# Basal-plane Drude plasma energy and basal-plane product of resistivity and mean free path across a set of crystals of space group I4/mmm

We have now calculated the basal-plane Drude plasma energy and basal-plane product of resistivity and mean free path for 17 crystals of space group I4/mmm, using r2SCAN in the unnamed plane-wave code, and the results are collected in the table. The mean atomic mass in the table follows from the formula alone, so no calculation was needed for it.

```json
[
  {"crystal": "Nb2MoCN2", "mean atomic mass (u)": 53.6, "basal-plane Drude plasma energy (eV)": 8.66, "basal-plane product of resistivity and mean free path (×10⁻¹⁶ Ω m²)": 4.8},
  {"crystal": "Ta2NbC3", "mean atomic mass (u)": 81.8, "basal-plane Drude plasma energy (eV)": 8.13, "basal-plane product of resistivity and mean free path (×10⁻¹⁶ Ω m²)": 6.8},
  {"crystal": "W2Si3", "mean atomic mass (u)": 90.4, "basal-plane Drude plasma energy (eV)": 5.60, "basal-plane product of resistivity and mean free path (×10⁻¹⁶ Ω m²)": 8.6},
  {"crystal": "CaNi2Ge2", "mean atomic mass (u)": 60.5, "basal-plane Drude plasma energy (eV)": 5.36, "basal-plane product of resistivity and mean free path (×10⁻¹⁶ Ω m²)": 9.0},
  {"crystal": "TiPd2", "mean atomic mass (u)": 86.9, "basal-plane Drude plasma energy (eV)": 5.01, "basal-plane product of resistivity and mean free path (×10⁻¹⁶ Ω m²)": 9.2},
  {"crystal": "SrPd2Ge2", "mean atomic mass (u)": 89.1, "basal-plane Drude plasma energy (eV)": 5.36, "basal-plane product of resistivity and mean free path (×10⁻¹⁶ Ω m²)": 10.9},
  {"crystal": "TiAl2", "mean atomic mass (u)": 33.9, "basal-plane Drude plasma energy (eV)": 5.24, "basal-plane product of resistivity and mean free path (×10⁻¹⁶ Ω m²)": 11.5},
  {"crystal": "Ti2VC3", "mean atomic mass (u)": 30.5, "basal-plane Drude plasma energy (eV)": 4.43, "basal-plane product of resistivity and mean free path (×10⁻¹⁶ Ω m²)": 12.0},
  {"crystal": "Hf2Pd", "mean atomic mass (u)": 154.5, "basal-plane Drude plasma energy (eV)": 4.83, "basal-plane product of resistivity and mean free path (×10⁻¹⁶ Ω m²)": 12.1},
  {"crystal": "Li2YB2C", "mean atomic mass (u)": 22.7, "basal-plane Drude plasma energy (eV)": 4.44, "basal-plane product of resistivity and mean free path (×10⁻¹⁶ Ω m²)": 13.6},
  {"crystal": "Al3Ru2", "mean atomic mass (u)": 56.6, "basal-plane Drude plasma energy (eV)": 4.95, "basal-plane product of resistivity and mean free path (×10⁻¹⁶ Ω m²)": 13.8},
  {"crystal": "MgPd3", "mean atomic mass (u)": 85.9, "basal-plane Drude plasma energy (eV)": 3.79, "basal-plane product of resistivity and mean free path (×10⁻¹⁶ Ω m²)": 16.2},
  {"crystal": "LaNi2P2", "mean atomic mass (u)": 63.6, "basal-plane Drude plasma energy (eV)": 3.87, "basal-plane product of resistivity and mean free path (×10⁻¹⁶ Ω m²)": 17.2},
  {"crystal": "LaRh2Si2", "mean atomic mass (u)": 80.2, "basal-plane Drude plasma energy (eV)": 3.45, "basal-plane product of resistivity and mean free path (×10⁻¹⁶ Ω m²)": 19.2},
  {"crystal": "LaRh2Ge2", "mean atomic mass (u)": 98.0, "basal-plane Drude plasma energy (eV)": 3.24, "basal-plane product of resistivity and mean free path (×10⁻¹⁶ Ω m²)": 23.2},
  {"crystal": "BaRu2As2", "mean atomic mass (u)": 97.9, "basal-plane Drude plasma energy (eV)": 3.26, "basal-plane product of resistivity and mean free path (×10⁻¹⁶ Ω m²)": 23.5},
  {"crystal": "ZrHf2C3", "mean atomic mass (u)": 80.7, "basal-plane Drude plasma energy (eV)": 3.31, "basal-plane product of resistivity and mean free path (×10⁻¹⁶ Ω m²)": 32.1}
]
```

Where the basal-plane Drude plasma energy is higher, the basal-plane product of resistivity and mean free path is usually smaller. Al3Ru2 and Ti2VC3 go against this. The basal-plane Drude plasma energy of Al3Ru2 is higher (4.95 eV versus 4.43 eV), but its basal-plane product of resistivity and mean free path, 13.8 ×10⁻¹⁶ Ω m², is larger than the 12.0 ×10⁻¹⁶ Ω m² of Ti2VC3. Averaged over the 3 crystals that contain lanthanum, the basal-plane Drude plasma energy is 3.52 eV. The other crystals average 5.17 eV.